The 7 films with (100) faces considered here were each calculated with TM, using VASP, and their ionisation energy, electron affinity and band gap are collected in the table. All structures were first relaxed using HSE06, and the present calculations were performed on these relaxed structures.

```
crystal          crystal structure    film  ionisation energy (eV)  electron affinity (eV)  band gap (eV)
Mg2ZnCdSe4(100)              I-42m  14.8 Å                   6.062                    5.20            0.9
ScZrTaO6(100)               P4_2nm   7.2 Å                   7.531                    4.06            3.5
Sn2Te5(100)                   C2/m  11.7 Å                   4.685                    3.76            0.9
CdSn4Se5(100)                 I4/m   9.3 Å                   4.379                    3.75            0.6
SrAlGaS4(100)               P4/nbm  11.0 Å                   6.447                    3.40            3.0
Mg2ZnSe2S(100)              Cmc2_1  18.5 Å                   6.070                    3.30            2.8
MgF2(100)                   rutile  13.9 Å                   9.550                    3.10            6.5
```

With an ionisation energy of 9.550 eV, MgF2(100) stands at the top of the set. CdSn4Se5(100) stands at the bottom, with 4.379 eV. The data suggest a general tendency: where the ionisation energy is higher, the band gap is usually larger too. Crystals that contain selenium, 3 in number, show a mean ionisation energy of 5.504 eV, while the others show 7.053 eV.